### Distance to the site's neighbours, maximum gap near the Fermi level and maximum atomic spin moment of point defects in crystals that contain titanium

What follows are the calculated distance to the site's neighbours, maximum gap near the Fermi level and maximum atomic spin moment of 9 point defects in crystals that contain titanium. The method was r2SCAN, and the program was VASP 6.6.1.

```
crystal     crystal structure                      defect  mean distance to neighbours (Å)  max. gap near the Fermi level (eV)  max. spin moment of an atom (μB)
TiVO3                     R3c  Mg-doped, cell of 40 atoms                            2.071                                0.45                               2.2
Mg3Ti2O7               Cmc2_1                       25% V                            1.935                                1.34                               1.0
BaSrTi2O6                P4mm                     8.33% N                            1.957                                1.40                               0.5
ZrTi2Pb3O9                 Pm                     5.56% N                            2.118                                1.46                               0.5
YTiAl2O6                   R3                    12.5% Pb                            2.415                                1.62                               0.8
Zr3TiO8                 P-43m  Bi-doped, cell of 48 atoms                            2.103                                1.63                               0.2
HfTiO4                P-42_1m  Cl-doped, cell of 24 atoms                            2.456                                2.72                               0.4
TiO2                   P6_422                     16.7% F                            1.962                                3.65                               0.4
Sc2Ti2O7                 C2/m                      25% Mg                            2.139                                3.88                               0.1
```

Look down the table, and a pattern appears. A larger maximum atomic spin moment generally goes with a smaller maximum gap near the Fermi level. Compare YTiAl2O6 with 12.5% Pb with BaSrTi2O6 with 8.33% N. The maximum atomic spin moment is 0.8 μB for YTiAl2O6 with 12.5% Pb and 0.5 μB for BaSrTi2O6 with 8.33% N. The maximum gap near the Fermi level is 1.62 eV for YTiAl2O6 with 12.5% Pb and 1.40 eV for BaSrTi2O6 with 8.33% N. So YTiAl2O6 with 12.5% Pb has the larger maximum atomic spin moment but the larger maximum gap near the Fermi level. At the top of the maximum gap near the Fermi level scale sits Sc2Ti2O7 with 25% Mg, with 3.88 eV. At the bottom sits Mg-doped TiVO3, with 0.45 eV.